This table covers 9 crystals that contain chlorine. Its columns give the formation energy, band gap and mean nearest-neighbour distance. The numbers come from r2SCAN calculations run in VASP 6.6.1.

| crystal | formation energy (eV/atom) | band gap (eV) | mean nearest-neighbour distance (Å) |
|---|---|---|---|
| Cs2NaLaCl6 (Fm-3m) | −2.4653 | 5.406 | 2.963 |
| K3SbCl6 (Fm-3m) | −1.6758 | 3.683 | 2.920 |
| CsKNaYCl6 (F-43m) | −2.4164 | 5.673 | 2.856 |
| NaCl (rock salt) | −2.0939 | 5.969 | 2.808 |
| CsGaCl3 (cubic perovskite) | −1.5762 | 0.000 | 2.786 |
| Na2ScTlCl6 (P4/mmm) | −1.7034 | 0.000 | 2.731 |
| K2WBr3Cl3 (Fmm2) | −1.3944 | 0.000 | 2.676 |
| CuBiCl4 (R-3m) | −0.7252 | 0.850 | 2.422 |
| LiGaPdCl6 (P-31c) | −1.1014 | 0.000 | 2.408 |

The mean nearest-neighbour distance hardly differs between NaCl (2.808 Å) and CsGaCl3 (2.786 Å). The band gap differs clearly: 5.969 eV for NaCl, 0.000 eV for CsGaCl3. A pattern appears when we sort by mean nearest-neighbour distance. As the mean nearest-neighbour distance becomes larger, the band gap mostly becomes larger. Some crystals may break the pattern.

Here is one exception. The mean nearest-neighbour distance of CsGaCl3 is 2.786 Å, and that of CuBiCl4 is 2.422 Å. So CsGaCl3 has the larger mean nearest-neighbour distance. But the band gap of CsGaCl3 is smaller: 0.000 eV, compared with 0.850 eV for CuBiCl4. Some crystals contain sodium. There are 4 of them. On average, their band gap is 4.262 eV. For the others, the average is 0.907 eV.